Crystals of space group P-4m2 and their calculated density and volume per atom

Unnamed-code calculations at the r2SCAN level were carried out for 6 crystals of space group P-4m2, and the resulting density and volume per atom are tabulated below. Mean atomic masses are obtained from the formulas alone and were not calculated.

```
crystal	mean atomic mass (u)	density (g/cm³)	volume per atom (Å³)
Cd2SO	68.2	5.58	20.3
InBAs2	68.9	5.62	20.3
Cd2SeO	79.9	6.14	21.6
Cd2TeO	92.1	6.41	23.9
InBBi2	135.9	7.75	29.1
In2BiP	117.4	6.16	31.6
```

- Where the density is higher, the mean atomic mass is, as a rule, higher too.
- This tendency is not followed by Cd2TeO and In2BiP. Although Cd2TeO has the higher density (6.41 g/cm³ against 6.16 g/cm³), its mean atomic mass is lower (92.1 u against 117.4 u).
- Heavier atoms are found in In2BiP than in Cd2TeO, yet In2BiP has the lower density. The reason lies in the volume per atom, which is 31.6 Å³ for In2BiP and 23.9 Å³ for Cd2TeO. As density equals mean atomic mass over volume per atom, the larger volume of In2BiP decides the comparison.